# Maximum atomic spin moment, degree of spin polarisation near the Fermi level and elastic constant C12 of crystals of the Cu3Au type

The table lists the maximum atomic spin moment, degree of spin polarisation near the Fermi level and elastic constant C12 of 10 crystals of the Cu3Au type, calculated with r2SCAN in VASP.

```
crystal  max. spin moment of an atom (μB)  degree of spin polarisation (%)  C12 (GPa)
Mn3Si                                 2.9                            11.38         24
FeCo3                                 2.9                            57.91        185
Fe3Ge                                 2.7                             6.69        135
VAu3                                  2.7                            44.26        128
CoNi3                                 2.0                            82.86        198
Co3Ni                                 1.9                            67.22        190
ZrCo3                                 1.2                            92.32        202
HfCo3                                 1.2                            93.78        213
Ni3Au                                 0.7                            78.60        168
ScNi3                                 0.3                            73.94        125
```

The elastic constant C12 is highest for HfCo3 and lowest for Mn3Si, at 213 GPa and 24 GPa. A higher degree of spin polarisation near the Fermi level tends to go with a higher elastic constant C12.

Ni3Au is an exception: its degree of spin polarisation near the Fermi level is higher than that of Co3Ni (78.60 % against 67.22 %), yet its elastic constant C12 is lower (168 GPa against 190 GPa). Averaged over the 5 crystals that contain cobalt, the elastic constant C12 is 198 GPa. Over the others it is 116 GPa.